Point defects in crystals that contain silicon and their maximum shift of a host atom and outward shift of the neighbours

The following table gives calculated values for the maximum shift of a host atom and outward shift of the neighbours of 6 point defects in crystals that contain silicon. All values come from PBE calculations performed in GPAW.

```
crystal   crystal structure                                                defect  max. shift of a host atom (Å)  mean outward shift of neighbours (Å)
Si2Ge3Sn               Imm2  Ge vacancy (next to 2 Ge and 2 Si), cell of 29 atoms                           0.47                                 −0.29
Si3Ge4Sn               Pmm2            Si vacancy (site 2 of 2), cell of 31 atoms                           0.68                                 −0.29
TiSiC2                  R3m                    C-on-Si antisite, cell of 28 atoms                           0.25                                 −0.25
SiGe7                  P3m1            Ge vacancy (site 1 of 7), cell of 31 atoms                           0.28                                 −0.22
Si3Ge5                 P3m1            Ge vacancy (site 5 of 5), cell of 31 atoms                           0.34                                 −0.15
Si5Ge                 P-3m1     Ge-on-Si antisite (site 1 of 5), cell of 48 atoms                           0.05                                  0.04
```

The maximum shift of a host atom ranges from 0.05 Å for the Ge-on-Si antisite in Si5Ge to 0.68 Å for the Si vacancy in Si3Ge4Sn. A larger outward shift of the neighbours is usually accompanied by a smaller maximum shift of a host atom in this table. Not every pair follows the trend. The Ge vacancy in Si3Ge5, whose outward shift of the neighbours is larger than that of the C-on-Si antisite in TiSiC2 (−0.15 Å versus −0.25 Å), has a maximum shift of a host atom of 0.34 Å, which is larger than the 0.25 Å found for the C-on-Si antisite in TiSiC2.